# Crystals that contain iodine compared by density and band gap

Each of the 7 crystals that contain iodine in the table has its density and band gap listed, as calculated with PBE+D3(BJ) in VASP 6.6.1.

```
crystal  structure  density (g/cm³)  band gap (eV)
TaBiI         P3m1             10.8           0.00
TaSbI         P3m1              9.3           0.00
TaAsI         P3m1              9.1           0.00
AgHgIBr       P3m1              7.2           0.00
Zn4AsI5     I4/mmm              5.4           0.00
TiSnI8          P2              5.1           0.47
PI3            R-3              4.7           1.94
```

For the density, the two ends of the table are PI3 at 4.7 g/cm³ and TaBiI at 10.8 g/cm³. Crystals with a higher density mostly have a smaller band gap.